Computed minimum direct gap and effective electron mass for a set of crystals of four elements

For 12 crystals of four elements, the minimum direct gap and effective electron mass listed here were obtained from calculations with PBEsol, carried out in VASP 6.6.1. It should be understood that the mean atomic mass follows from the formula and is not a calculated result.

| crystal | minimum direct gap (eV) | mean atomic mass (u) | electron mass (mₑ) |
|---|---|---|---|
| Sr3HfSn2O9 (P4/mmm) | 2.32 | 54.9 | 0.273 |
| Zn4PbTe4Se (R3m) | 0.62 | 105.8 | 0.625 |
| ZrHf2Sn3N8 (P1) | 1.17 | 65.5 | 0.268 |
| AlGa2In3N6 (Amm2) | 1.16 | 49.6 | 0.264 |
| ScTaSn2O6 (Pmm2) | 2.14 | 55.9 | 0.334 |
| CsRbPtCl6 (F-43m) | 1.88 | 69.6 | 0.759 |
| NaPCO (R3m) | 3.12 | 20.5 | 1.480 |
| MgPb4SeS4 (Cm) | 0.79 | 106.0 | 0.216 |
| SrHfGa2O6 (R32) | 3.39 | 50.2 | 0.439 |
| K5AuI2O2 (Pbam) | 2.06 | 67.8 | 0.790 |
| MgZnAl4Se8 (F-43m) | 1.67 | 59.2 | 0.189 |
| K3BaSe2Br (P4/mmm) | 1.01 | 70.4 | 0.335 |

Crystals with a larger minimum direct gap tend, on the whole, to have a lower mean atomic mass. The tendency does not hold for K5AuI2O2 and AlGa2In3N6. With a minimum direct gap of 2.06 eV, K5AuI2O2 lies above AlGa2In3N6 at 1.16 eV, yet the mean atomic mass of K5AuI2O2 is higher, with 67.8 u against 49.6 u. Averaged over the 5 crystals that contain oxygen, the minimum direct gap amounts to 2.61 eV. For the others, the average is 1.19 eV.

Some of these crystals exist only on paper, and calculations of this type do not indicate whether all of them can be produced.